For 13 crystals that contain platinum, the table lists formation energy and degree of spin polarisation near the Fermi level as calculated at the PBE level in SIESTA. The mean atomic mass needs no calculation. I derived it from the formula of each crystal.

```json
[
  {"crystal": "Co2NiPdPt2", "structure": "C2/m", "formation energy (eV/atom)": -0.051, "mean atomic mass (u)": 112, "degree of spin polarisation (%)": 63},
  {"crystal": "CoNi2Pt", "structure": "P2/m", "formation energy (eV/atom)": -0.031, "mean atomic mass (u)": 93, "degree of spin polarisation (%)": 74},
  {"crystal": "Fe2NiPt3", "structure": "P2/m", "formation energy (eV/atom)": -0.216, "mean atomic mass (u)": 126, "degree of spin polarisation (%)": 58},
  {"crystal": "MnNi2Pt", "structure": "P2/m", "formation energy (eV/atom)": -0.160, "mean atomic mass (u)": 92, "degree of spin polarisation (%)": 41},
  {"crystal": "CoNi2Cu4Pt", "structure": "P4mm", "formation energy (eV/atom)": 0.088, "mean atomic mass (u)": 78, "degree of spin polarisation (%)": 64},
  {"crystal": "VPt3", "structure": "I4/mmm", "formation energy (eV/atom)": -0.466, "mean atomic mass (u)": 159, "degree of spin polarisation (%)": 37},
  {"crystal": "Fe4CoNi2Pt", "structure": "P4mm", "formation energy (eV/atom)": -0.030, "mean atomic mass (u)": 74, "degree of spin polarisation (%)": 74},
  {"crystal": "Fe4Ni3Pt", "structure": "P4/mmm", "formation energy (eV/atom)": -0.123, "mean atomic mass (u)": 74, "degree of spin polarisation (%)": 49},
  {"crystal": "Al4CoNi2Pt", "structure": "I4/mmm", "formation energy (eV/atom)": -0.693, "mean atomic mass (u)": 60, "degree of spin polarisation (%)": 21},
  {"crystal": "CoNi2Pt", "structure": "C2/m", "formation energy (eV/atom)": -0.035, "mean atomic mass (u)": 93, "degree of spin polarisation (%)": 73},
  {"crystal": "Al2AgPtRu2", "structure": "P4mm", "formation energy (eV/atom)": -0.265, "mean atomic mass (u)": 93, "degree of spin polarisation (%)": 11},
  {"crystal": "Co2PtRh", "structure": "R-3m", "formation energy (eV/atom)": 0.032, "mean atomic mass (u)": 104, "degree of spin polarisation (%)": 58},
  {"crystal": "Fe3NiPt", "structure": "P4mm", "formation energy (eV/atom)": -0.097, "mean atomic mass (u)": 84, "degree of spin polarisation (%)": 60}
]
```

- Taking only the 10 crystals that contain nickel, the mean degree of spin polarisation near the Fermi level is 58 %, compared with 35 % for all other entries.
- On the whole, the degree of spin polarisation near the Fermi level rises with the formation energy, though not for every pair.
- Co2PtRh goes against this. Its formation energy is higher than that of CoNi2Pt (C2/m) (0.032 eV/atom against -0.035 eV/atom), yet its degree of spin polarisation near the Fermi level is lower (58 % against 73 %).